We start from a table of 7 point defects in crystals that contain oxygen. For each one it gives the maximum atomic spin moment and maximum gap near the Fermi level, as calculated with PW91 in VASP. These calculations start from structures that had already been relaxed with PBEsol.

```
crystal    crystal structure                                              defect  max. spin moment of an atom (μB)  max. gap near the Fermi level (eV)
ZrSi3O8                   C2                           N-doped, cell of 24 atoms                             0.530                                3.76
ScAlIn2O6              P-6m2                        Sc vacancy, cell of 39 atoms                             0.450                                1.81
YNbO4                   P2_1                          Sr-doped, cell of 24 atoms                             0.217                                2.46
GeO2                  P3_221                                             16.7% N                             0.580                                1.60
BaScIO2                 Cmcm                          Te-doped, cell of 30 atoms                             0.360                                2.25
Hf2N2O                  C2/m  Hf vacancy (next to 4 N and 3 O), cell of 29 atoms                             0.445                                1.20
NaH3SO5                   Cc                                               10% N                             0.622                                3.60
```

The largest maximum atomic spin moment in the table is that of NaH3SO5 with 10% N, at 0.622 μB. At the other end stands Sr-doped YNbO4, with 0.217 μB. The maximum gap near the Fermi level does not follow the maximum atomic spin moment in any clear way for these crystals.